Calculated mean nearest-neighbour distance, bulk modulus, shear modulus and density of crystals that contain zirconium

The following table collects mean nearest-neighbour distance, bulk modulus, shear modulus and density for 13 crystals that contain zirconium. These are calculated values, obtained with MACE-MPA-0 using MACE.

```
crystal        structure  mean nearest-neighbour distance (Å)  bulk modulus (GPa)  shear modulus (GPa)  density (g/cm³)
ZrHf3N4             Cmmm                               2.2544                 272               129.25            12.01
ZrHfNb2N4           Pmm2                               2.2358                 309               161.65             9.36
ZrMo2N3           Cmc2_1                               2.1747                 283               120.38             8.18
ZrTiPb2O6           Pmm2                               2.0457                  64                24.03             7.32
Zr6TiTe2           P-62m                               2.8636                 107                40.75             7.17
ZrAlInNi2           Cmmm                               2.6234                 109                38.22             7.17
Zr3Nb2Cr3N8           Pm                               2.1393                 225                95.25             7.17
ZrCr2        cubic Laves                               2.6807                 189                38.22             7.04
Ba3ZrRu2O9        P4/mmm                               2.2069                 156                71.39             6.65
ZrHfNb2O8             P2                               2.0184                 190                60.91             6.45
ZrTi3NbN5           I4mm                               2.1056                 258               122.75             6.28
ZrHfGeSnO6           R3m                               2.0505                 113                41.14             6.16
Zr2HfSiO8           Pmmm                               1.9859                 209                64.55             6.00
```

If we compare the bulk modulus with the shear modulus, we see a general tendency for a higher bulk modulus to come with a higher shear modulus. The tendency is not without exceptions. Compare ZrCr2 with ZrHfGeSnO6: the bulk modulus of ZrCr2, 189 GPa, is higher than the 113 GPa of ZrHfGeSnO6, and yet the shear modulus of ZrCr2, 38.22 GPa, is lower than that of ZrHfGeSnO6, 41.14 GPa. The shear modulus of ZrHfNb2N4, 161.65 GPa, is the highest in the table, while that of ZrTiPb2O6, 24.03 GPa, is the lowest. The 5 crystals that contain nitrogen have a mean shear modulus of 125.86 GPa, while the others average 47.40 GPa.